Calculated values of maximum atomic spin moment, mean nearest-neighbour distance and maximum zone-centre phonon frequency without LO shift for 6 crystals with the antifluorite structure are collected in the table. All calculations used PBEsol and were run in VASP.

| crystal | max. spin moment of an atom (μB) | mean nearest-neighbour distance (Å) | max. phonon at Γ, no LO shift (cm⁻¹) |
|---|---|---|---|
| Co2Si | 0.3 | 2.26 | 434.34 |
| Al2Mo | 0.6 | 2.61 | 282.79 |
| Fe2Ni | 2.7 | 2.34 | 274.27 |
| Cu2Ru | 1.3 | 2.45 | 229.29 |
| Ta2Co | 0.5 | 2.54 | 226.96 |
| Ag2Ru | 1.6 | 2.64 | 191.66 |

The lowest maximum zone-centre phonon frequency without LO shift, 191.66 cm⁻¹, belongs to Ag2Ru, and the highest, 434.34 cm⁻¹, to Co2Si. Crystals with a higher maximum zone-centre phonon frequency without LO shift tend to have a smaller mean nearest-neighbour distance. The trend does not hold for Al2Mo relative to Cu2Ru. The maximum zone-centre phonon frequency without LO shift is higher for Al2Mo (282.79 cm⁻¹) than for Cu2Ru (229.29 cm⁻¹), while the mean nearest-neighbour distance is larger for Al2Mo (2.61 Å) than for Cu2Ru (2.45 Å).